Mean nearest-neighbour distance, ionisation energy, band gap and electron affinity of sheets that contain bismuth, calculated values

For 6 sheets that contain bismuth, the mean nearest-neighbour distance, ionisation energy, band gap and electron affinity listed here were obtained from calculations with PW91, carried out in SIESTA.

| crystal | mean nearest-neighbour distance (Å) | ionisation energy (eV) | band gap (eV) | electron affinity (eV) |
|---|---|---|---|---|
| BiI3 | 3.133 | 6.4 | 2.57 | 3.864 |
| GaBi2SbTe6 | 2.966 | 5.2 | 0.34 | 4.850 |
| BiSbTeSe2 | 2.951 | 5.8 | 0.87 | 4.911 |
| GeBi2Te4 | 3.077 | 5.3 | 1.01 | 4.292 |
| Bi2Sb2Te3Se3 | 2.956 | 5.5 | 0.75 | 4.783 |
| Bi2Sb2Te3S3 | 2.860 | 5.6 | 0.73 | 4.860 |

Of the crystals in the table, BiSbTeSe2 has the largest electron affinity, at 4.911 eV, and BiI3 the smallest, at 3.864 eV. Taken as a whole, the table shows a smaller electron affinity for crystals whose mean nearest-neighbour distance is larger. Compare GaBi2SbTe6 and Bi2Sb2Te3Se3: the mean nearest-neighbour distance is larger for GaBi2SbTe6 (2.966 Å against 2.956 Å), whereas the electron affinity of GaBi2SbTe6 is larger (4.850 eV against 4.783 eV). This does not follow the tendency.